# Values of maximum atomic spin moment and gap between filled and empty levels for point defects in crystals that contain oxygen

The table lists the maximum atomic spin moment and gap between filled and empty levels of 11 point defects in crystals that contain oxygen, calculated with SCAN+rVV10 in VASP 6.6.1. Structures: relaxed with r2SCAN prior to these calculations.

| crystal | crystal structure | defect | max. spin moment of an atom (μB) | gap between filled and empty levels (eV) |
|---|---|---|---|---|
| SnPb3O6 | R-3 | 16.7% In | 0.11 | 0.00 |
| CaSnO3 | R-3 | 25% Ga | 0.16 | 0.00 |
| Ag3SeNO3 | R3c | Sn-doped, cell of 32 atoms | 0.21 | 0.00 |
| Y2Si2O7 | P2_1/m | Bi-doped, cell of 44 atoms | 0.23 | 0.92 |
| ZrO2 | P4_2/nmc | 6.25% Ag | 0.31 | 0.52 |
| HfO2 | P2_1/c | 12.5% Cd | 0.47 | 0.04 |
| GeO2 | rutile | Nb-doped, cell of 24 atoms | 0.75 | 0.07 |
| LaAlO3 | R-3c | Cu-doped, cell of 70 atoms | 1.04 | 1.61 |
| BaTiO3 | Amm2 | Mo-doped, cell of 40 atoms | 1.39 | 0.05 |
| LaNbO4 | I4_1/a | Re-doped, cell of 48 atoms | 1.43 | 1.37 |
| Ga2O3 | C2/m | Fe-doped, cell of 40 atoms | 4.15 | 1.98 |

A larger maximum atomic spin moment mostly goes with a larger gap between filled and empty levels in these crystals. An exception is Mo-doped BaTiO3: its maximum atomic spin moment is larger than that of Bi-doped Y2Si2O7 (1.39 μB against 0.23 μB), yet its gap between filled and empty levels is smaller (0.05 eV against 0.92 eV).